Calculated density and mean nearest-neighbour distance of crystals of space group Pmm2

The density and mean nearest-neighbour distance reported here for 15 crystals of space group Pmm2 are calculated values. They were obtained with VASP 6.6.1, using PBEsol. Mean atomic masses were obtained from the chemical formulas rather than from the calculations.

```
crystal       density (g/cm³)  mean nearest-neighbour distance (Å)  mean atomic mass (u)
Ag3Hg3Sn2              11.426                                 2.94                 145.3
CuAg5Ge2                9.654                                 2.78                  93.5
La2HSe2I                5.912                                 2.68                  93.9
Zr2NbVSi4               5.715                                 2.63                  54.8
Ga4In4Sb5As3            5.591                                 2.62                  98.2
Ge2SeS                  5.140                                 2.59                  64.1
AlIn3Sb2P2              4.957                                 2.58                  84.6
AlNiCuRh                8.544                                 2.53                  63.0
TaV3Si3Ge               7.444                                 2.48                  61.3
Be3HgSe2S2              5.192                                 2.21                  56.2
ScCuTeO                 5.914                                 2.18                  63.0
HfTiMo2N4               9.855                                 2.14                  59.3
ZrHfSeO3                7.051                                 2.12                  66.1
ZrHf2NbO8               8.622                                 2.06                  55.8
KTi2BiO6                5.776                                 1.99                  44.0
```

In general, a higher mean atomic mass is accompanied by a larger mean nearest-neighbour distance. This trend is not followed by ZrHfSeO3 and Zr2NbVSi4. For ZrHfSeO3, the mean atomic mass is 66.1 u and the mean nearest-neighbour distance is 2.12 Å, while for Zr2NbVSi4 they are 54.8 u and 2.63 Å. Thus the mean atomic mass of ZrHfSeO3 is higher, but its mean nearest-neighbour distance is smaller. Zr2NbVSi4 and ZrHf2NbO8 have nearly the same mean atomic mass (54.8 u and 55.8 u), but their mean nearest-neighbour distances differ clearly (2.63 Å and 2.06 Å).